# Minimum direct gaps of crystals that contain aluminium

For 7 crystals that contain aluminium, the minimum direct gaps were calculated with LDA in FLEUR and collected in the table below. Before these calculations, all structures had been relaxed using rVV10. Mean atomic masses were taken from the composition given by each formula and were not part of the calculated results.

```
crystal    structure  mean atomic mass (u)  minimum direct gap (eV)
AlN         wurtzite                    20                      4.0
AlBN2          P-6m2                    16                      2.3
CaAlSiH         P3m1                    24                      1.2
SrAlSiH         P3m1                    36                      1.2
BaAlSiH         P3m1                    48                      1.1
AlN      zinc blende                    20                      3.9
AlN             Fmm2                    20                      2.0
```

- Of the crystals listed, AlN (wurtzite) had the largest minimum direct gap, 4.0 eV, and BaAlSiH had the smallest minimum direct gap, 1.1 eV.
- The table showed a tendency for crystals of higher mean atomic mass to have a smaller minimum direct gap.
- The tendency did not hold for AlN (wurtzite) and AlBN2. With a higher mean atomic mass (20 u against 16 u), AlN (wurtzite) nevertheless had the larger minimum direct gap of the two (4.0 eV against 2.3 eV).
- Divided into the 3 crystals that contain silicon and the remaining ones, the table gave mean values of minimum direct gap of 1.2 eV and 3.0 eV.